Screening of crystals of four elements by minimum direct gaps

This table brings together the minimum direct gaps of 18 crystals of four elements. The numbers come from calculations with r2SCAN in Quantum ESPRESSO 7.5. The crystal structures were relaxed beforehand with PBEsol. Unlike the other columns, the mean atomic mass is taken straight from the formula.

```
crystal      structure  minimum direct gap (eV)  mean atomic mass (u)
BaSrTi2O6         I4mm                      2.4                 41.67
CdHgPBr           Pmm2                      1.4                105.97
Ba2CaTi3O9        Cmm2                      2.7                 40.16
Ba2ScNbO6        Fm-3m                      3.3                 50.85
Cs2Ni3P2I2        Fmm2                      1.6                 84.18
LaCN2Cl         P2_1/m                      4.3                 42.88
Rb4TiPtBr12      P-3m1                      1.6                 85.76
BaCaZr2O6         Amm2                      4.3                 45.59
Ba2LaNbO6         C2/m                      3.7                 60.25
ZnCd2HgS4         P3m1                      0.9                 77.38
CsCaI2Br          Pmmm                      4.3                101.34
AlBPN             P3m1                      1.6                 20.69
Y2ScAlO6         P-6m2                      3.7                 34.57
BaCaHf2O6        Fm-3m                      4.0                 63.04
MgZn2CdO4         P3m1                      0.8                 41.43
TaNb2VO10         Amm2                      2.3                 41.26
LaScAl2O6        I-42m                      3.6                 33.38
Ba2NbAlO6        Fm-3m                      3.5                 49.05
```

In this table, the minimum direct gap and the mean atomic mass show no clear relation to each other. Splitting the table helps here: crystals that contain cadmium (3 of them) average 1.0 eV in minimum direct gap, the remaining ones 3.1 eV.